### Results for crystals that contain gallium: band gaps

For 8 crystals that contain gallium, the band gaps were calculated with LDA (VWN), using FLEUR MaX-R8.1. The values are collected below. All structures used here come from an earlier relaxation with PBEsol. The mean atomic mass needs no calculation of the crystal. It is fixed by the chemical formula.

| crystal | structure | band gap (eV) | mean atomic mass (u) |
|---|---|---|---|
| Zn3Ga2Ag3 | P-6m2 | 0.0 | 82.40 |
| Ga3InP4 | Cm | 1.0 | 55.99 |
| Sc4AlGaN6 | P4/mmm | 0.2 | 30.05 |
| ScZrGaAu | F-43m | 0.0 | 100.72 |
| GaIn | CsCl type | 0.0 | 92.27 |
| Al2GaSb3 | Imm2 | 0.7 | 81.49 |
| AlGaAu | half-Heusler | 0.0 | 97.89 |
| GaInS2 | Pmn2_1 | 1.2 | 62.17 |

For Zn3Ga2Ag3 the mean atomic mass is 82.40 u and the band gap 0.0 eV. For Al2GaSb3 the mean atomic mass is about the same, 81.49 u, but the band gap is 0.7 eV. On the whole, the band gap falls as the mean atomic mass rises: where the mean atomic mass is higher, the band gap tends to be smaller. Compare GaInS2 and Sc4AlGaN6: the mean atomic mass is 62.17 u for GaInS2 and 30.05 u for Sc4AlGaN6, while the band gap is 1.2 eV and 0.2 eV. So here the higher mean atomic mass goes with the larger band gap. Averaged over the 3 crystals that contain indium, the band gap is 0.7 eV. Over the rest it is 0.2 eV.